Table of minimum direct gap, ionisation energy and electron affinity for films with (11-20) faces that contain phosphorus

Here the calculated minimum direct gap, ionisation energy and electron affinity are shown for 8 films with (11-20) faces that contain phosphorus. The values come from HSE06@PBE calculations carried out in GPAW. The calculations start from structures that were relaxed earlier with PBE.

```json
[
  {"crystal": "AlInP2(11-20)", "crystal structure": "R3m", "film": "6.1 Å", "minimum direct gap (eV)": 1.306, "ionisation energy (eV)": 5.9, "electron affinity (eV)": 4.583},
  {"crystal": "Ga2AsP(11-20)", "crystal structure": "P3m1", "film": "5.9 Å", "minimum direct gap (eV)": 2.107, "ionisation energy (eV)": 5.8, "electron affinity (eV)": 4.272},
  {"crystal": "GaInP2(11-20)", "crystal structure": "R3m", "film": "8.1 Å", "minimum direct gap (eV)": 2.135, "ionisation energy (eV)": 5.7, "electron affinity (eV)": 3.659},
  {"crystal": "GaInAsP(11-20)", "crystal structure": "P3m1", "film": "4.1 Å", "minimum direct gap (eV)": 2.569, "ionisation energy (eV)": 6.0, "electron affinity (eV)": 3.423},
  {"crystal": "AlGaInP3(11-20)", "crystal structure": "P3m1", "film": "4.0 Å", "minimum direct gap (eV)": 2.793, "ionisation energy (eV)": 6.2, "electron affinity (eV)": 3.416},
  {"crystal": "B2PN(11-20)", "crystal structure": "P3m1", "film": "8.7 Å", "minimum direct gap (eV)": 1.769, "ionisation energy (eV)": 5.1, "electron affinity (eV)": 3.370},
  {"crystal": "In3AsP2(11-20)", "crystal structure": "P3m1", "film": "4.3 Å", "minimum direct gap (eV)": 2.341, "ionisation energy (eV)": 5.7, "electron affinity (eV)": 3.329},
  {"crystal": "InP(11-20)", "crystal structure": "wurtzite", "film": "4.2 Å", "minimum direct gap (eV)": 2.686, "ionisation energy (eV)": 6.0, "electron affinity (eV)": 3.328}
]
```

The minimum direct gap ranges from 1.306 eV for AlInP2(11-20) to 2.793 eV for AlGaInP3(11-20). In this table, a higher ionisation energy mostly goes along with a larger minimum direct gap. GaInP2(11-20) and AlInP2(11-20) are one counterexample. The ionisation energy of AlInP2(11-20) (5.9 eV) is higher than that of GaInP2(11-20) (5.7 eV), but the minimum direct gap of AlInP2(11-20) (1.306 eV) is smaller than that of GaInP2(11-20) (2.135 eV).